For 10 crystals with the rock-salt structure, the band gap and volume per atom were calculated with SCAN+rVV10 using VASP 6.6.1, and the results are given in the table. No calculation is required for the mean atomic mass, which is determined by the formula.

| crystal | band gap (eV) | mean atomic mass (u) | volume per atom (Å³) |
|---|---|---|---|
| NiSe | 0.0 | 68.8 | 14.9 |
| FeO | 0.0 | 35.9 | 9.6 |
| NiS | 0.0 | 45.4 | 12.9 |
| HgTe | 0.0 | 164.1 | 26.8 |
| PbS | 0.5 | 119.6 | 26.1 |
| PbTe | 0.8 | 167.4 | 33.8 |
| NiO | 0.9 | 37.3 | 9.1 |
| SrO | 3.7 | 51.8 | 17.1 |
| CaO | 4.1 | 28.0 | 13.8 |
| AlN | 5.5 | 20.5 | 8.1 |

- The volume per atom is largest for PbTe (33.8 Å³) and smallest for AlN (8.1 Å³).
- In most cases, the volume per atom is larger where the mean atomic mass is higher.
- An exception to this tendency is provided by NiO and CaO: NiO has the higher mean atomic mass of the two (37.3 u against 28.0 u), yet its volume per atom (9.1 Å³) is smaller than that of CaO (13.8 Å³).
- The 4 crystals that contain oxygen have a mean volume per atom of 12.4 Å³, compared with 20.4 Å³ for the remaining crystals.
- Along the series NiO 9.1 Å³, NiS 12.9 Å³, NiSe 14.9 Å³, in which one element is replaced by the next member of its group, the volume per atom rises at each step.